### Data on elastic constant C11, longitudinal speed of sound and Poisson's ratio for crystals of three elements

We report the calculated elastic constant C11, longitudinal speed of sound and Poisson's ratio of 9 crystals of three elements. All values come from PET-OMAD-S runs in UPET.

| crystal | C11 (GPa) | longitudinal speed of sound (km/s) | Poisson's ratio |
|---|---|---|---|
| RbInTe2 (I4/mcm) | 21.26 | 2.213 | 0.2326 |
| NaSnAs (P6_3mc) | 58.76 | 3.314 | 0.2595 |
| CsSnP (P6_3mc) | 51.02 | 3.319 | 0.2653 |
| In3Sb2As (P3m1) | 72.64 | 3.567 | 0.3008 |
| LuYMg6 (P4/mmm) | 56.68 | 4.262 | 0.3176 |
| GaCuSe2 (I-42d) | 88.81 | 4.289 | 0.3194 |
| Ta6GaPt (Pm-3) | 374.03 | 4.327 | 0.3138 |
| LiSiGe (R3m) | 126.30 | 4.745 | 0.1708 |
| LaRu4As12 (Im-3) | 233.29 | 5.381 | 0.2391 |

Among these crystals, the Poisson's ratio of GaCuSe2 is highest, at 0.3194. That of LiSiGe is lowest, at 0.1708. The elastic constant C11 and the Poisson's ratio show no clear relation in this table.